**Films that contain indium compared by surface energy and band gap**

Below are the surface energy and band gap of 8 films that contain indium. Each value was computed with PBE in Quantum ESPRESSO.

```
crystal          crystal structure    film  surface energy (J/m²)  band gap (eV)
InNi2Sb(100)                Pmn2_1   7.6 Å                  1.018           0.00
In2Ir(010)                    Fddd  10.0 Å                  0.914           0.00
Al4In(110)                  I4/mmm   4.2 Å                  0.754           0.00
LiIn4Cu(100)                  I422   6.7 Å                  0.454           0.00
In5As4P(11-20)                 R3m   8.7 Å                  0.452           0.85
ZnIn2(101)                  I4/mcm   6.6 Å                  0.441           0.00
In5Sb3As2(100)               I-4m2   6.9 Å                  0.404           0.28
AlIn2As3(11-20)               P3m1   4.3 Å                  0.401           1.69
```

Of the crystals listed, InNi2Sb(100) has the highest surface energy, 1.018 J/m², and AlIn2As3(11-20) has the lowest, 0.401 J/m². Crystals with a larger band gap tend to have a lower surface energy. In5As4P(11-20) and ZnIn2(101) run against this tendency. Although the band gap of In5As4P(11-20) is larger, 0.85 eV as against 0.00 eV, its surface energy (0.452 J/m²) is higher than that of ZnIn2(101) (0.441 J/m²). Among the 3 crystals that contain arsenic, the surface energy averages 0.419 J/m², and among the others it averages 0.716 J/m².